Table of maximum atomic spin moment and density of states near the Fermi level for point defects in crystals that contain cobalt

Table lists 7 point defects in crystals that contain cobalt with maximum atomic spin moment and density of states near the Fermi level, calculated with SCAN in VASP. Crystal structures were relaxed with PBE before these calculations.

| crystal | crystal structure | defect | max. spin moment of an atom (μB) | DOS within 0.4 eV of the Fermi level (states/eV per atom) |
|---|---|---|---|---|
| Co2Rh | P-6m2 | 4.17% Au | 2.128 | 0.9 |
| Fe3CoNi8 | Pmmm | 12.5% Au | 3.225 | 0.6 |
| YCo3B2 | P6/mmm | Co-on-B antisite, cell of 36 atoms | 1.985 | 0.5 |
| Al3CoAg2 | P3m1 | Ge-doped, cell of 24 atoms | 1.202 | 0.4 |
| Sr2Co2O5 | P4/mmm | O vacancy (next to 2 Co), cell of 35 atoms | 2.637 | 0.3 |
| CoNi3Si8 | Pmmm | Co-on-Si antisite (next to 2 Co, 2 Ni and 6 Si), cell of 24 atoms | 1.878 | 0.3 |
| AlFeCo2 | P4/mmm | 25% Ge | 3.018 | 0.3 |

Range of maximum atomic spin moment: from 1.202 μB for Ge-doped Al3CoAg2 to 3.225 μB for Fe3CoNi8 with 12.5% Au. In this set, density of states near the Fermi level does not follow maximum atomic spin moment in any clear way.